Gathered in the table are 12 crystals of four elements, together with their effective hole mass and formation energy as calculated with CP2K using PBE+D3(BJ).

```
crystal,structure,hole mass (mₑ),formation energy (eV/atom)
HgPbTeSe,R3m,0.7,-0.152
GeSnSe3S,P1,0.4,-0.270
Al3In5As4P4,Cm,0.1,-0.286
Al3GaSbAs3,Ima2,0.2,-0.296
Al3Ga3SbAs5,Cm,0.1,-0.312
Al3In2As4P,Cm,0.4,-0.327
Al5SbAs2P2,R3m,0.3,-0.398
Zn3CdTe2Se2,Cmm2,0.2,-0.490
GaIn3Se3S,P3m1,0.1,-0.537
KNa2SbBr6,P4/m,0.5,-1.284
K2SnPbO3,C2,0.2,-1.368
RbKSn2O3,R-3m,0.2,-1.431
```

RbKSn2O3 has the lowest formation energy in the table, -1.431 eV/atom, whereas that of HgPbTeSe, -0.152 eV/atom, is the highest. Within this table, the effective hole mass and the formation energy show no clear relation to each other. For the 3 crystals that contain potassium, the mean formation energy comes to -1.361 eV/atom, and for the remaining crystals to -0.341 eV/atom.